The following 11 films that contain potassium are listed with their surface energy and mean nearest-neighbour distance, as calculated in UPET with PET-OMAD-S.

| crystal | crystal structure | film | surface energy (J/m²) | mean nearest-neighbour distance (Å) |
|---|---|---|---|---|
| KAgSb2S4(100) | C2 | 13.6 Å | 0.105 | 2.53 |
| KHg2(110) | Imma | 6.5 Å | 0.317 | 3.14 |
| KTlCl2(10-10) | P-3m1 | 3.7 Å | 0.167 | 2.98 |
| K2Au3(100) | Immm | 4.8 Å | 0.457 | 2.94 |
| KInS2(110) | I-42d | 10.1 Å | 0.365 | 2.58 |
| KAuS(100) | Cmcm | 12.5 Å | 0.170 | 2.59 |
| KSeCN(010) | Pbcm | 16.7 Å | 0.168 | 1.76 |
| RbKS3(100) | Cmc2_1 | 14.7 Å | 0.254 | 2.52 |
| KCl(001) | rock salt | 15.6 Å | 0.128 | 3.10 |
| RbK2Cl3(010) | Immm | 9.5 Å | 0.117 | 3.13 |
| KYS2(11-20) | R-3m | 4.1 Å | 0.570 | 2.71 |

The data show no clear dependence of surface energy on mean nearest-neighbour distance.